We report the electron affinity and minimum direct gap of 9 films with (11-20) faces. All values were obtained from LDA calculations performed with VASP 6.6.1.

```
crystal            crystal structure   film  electron affinity (eV)  minimum direct gap (eV)
AlIn4As2P3(11-20)                R3m  6.2 Å                   4.938                     0.61
GaAuTe2(11-20)                  P3m1  6.6 Å                   4.933                     0.39
InAlN2(11-20)                   P3m1  4.9 Å                   4.678                     0.71
CdPbTe2(11-20)                  R-3m  8.7 Å                   4.493                     0.86
MgZn2O3(11-20)                  P3m1  6.4 Å                   4.116                     1.84
InAlSb2(11-20)                   R3m  4.4 Å                   3.961                     1.34
InSb(11-20)                 wurtzite  4.5 Å                   3.932                     1.24
LiZnSb(11-20)                 P6_3mc  4.3 Å                   3.536                     0.93
NaLuS2(11-20)                   R-3m  3.8 Å                   2.982                     2.98
```

The largest minimum direct gap in the table, 2.98 eV, belongs to NaLuS2(11-20), and the smallest, 0.39 eV, to GaAuTe2(11-20). Crystals with a larger electron affinity tend to have a smaller minimum direct gap. This tendency is not without exceptions. Although MgZn2O3(11-20) has the larger electron affinity (4.116 eV against 3.536 eV for LiZnSb(11-20)), its minimum direct gap of 1.84 eV is larger than that of LiZnSb(11-20), 0.93 eV.